## Computed maximum shift of a host atom and defect formation energy of lithium vacancies

For 10 lithium vacancies, the maximum shift of a host atom and defect formation energy were calculated with PBE, using GPAW, and are given in the following table.

| crystal | crystal structure | defect | max. shift of a host atom (Å) | defect formation energy (eV) |
|---|---|---|---|---|
| Li5PCl2 | P2/m | Li vacancy (site 3 of 5), cell of 31 atoms | 1.232 | 1.69 |
| Li5CuCl6 | P3m1 | Li vacancy (site 3 of 5), cell of 35 atoms | 0.875 | 3.20 |
| Li4BrCl3 | Cmmm | Li vacancy (next to 1 Br and 5 Cl), cell of 31 atoms | 0.194 | 4.31 |
| Li2BrCl | R-3m | Li vacancy, cell of 27 atoms | 0.157 | 3.92 |
| Li3Sb | Fm-3m | Li vacancy (next to 8 Li), cell of 31 atoms | 0.147 | 0.89 |
| LiBr | I4/mmm | Li vacancy, +2% biaxial strain in the (001) plane, cell of 31 atoms | 0.111 | 0.75 |
| Li4Fe3MoP4 | Amm2 | Li vacancy (next to 3 Fe, 4 Li, 1 Mo and 5 P), cell of 23 atoms | 0.109 | 1.48 |
| LiAl2Ir | Heusler | Li vacancy, cell of 31 atoms | 0.101 | 0.64 |
| Li2Zn | R3m | Li vacancy (site 2 of 2), cell of 26 atoms | 0.082 | 0.55 |
| Li | hcp | Li vacancy, cell of 47 atoms | 0.064 | 0.59 |

The highest defect formation energy in the table belongs to the Li vacancy in Li4BrCl3, with 4.31 eV, and the lowest to the Li vacancy in Li2Zn, with 0.55 eV. A larger maximum shift of a host atom goes, as a rule, with a higher defect formation energy. An exception is the Li vacancy in Li5PCl2 compared with the Li vacancy in Li4BrCl3. Although the Li vacancy in Li5PCl2 has the larger maximum shift of a host atom, 1.232 Å against 0.194 Å, its defect formation energy of 1.69 eV is lower than the 4.31 eV of the Li vacancy in Li4BrCl3. A mean defect formation energy of 3.28 eV is found for the 4 crystals that contain chlorine, and one of 0.82 eV for the rest.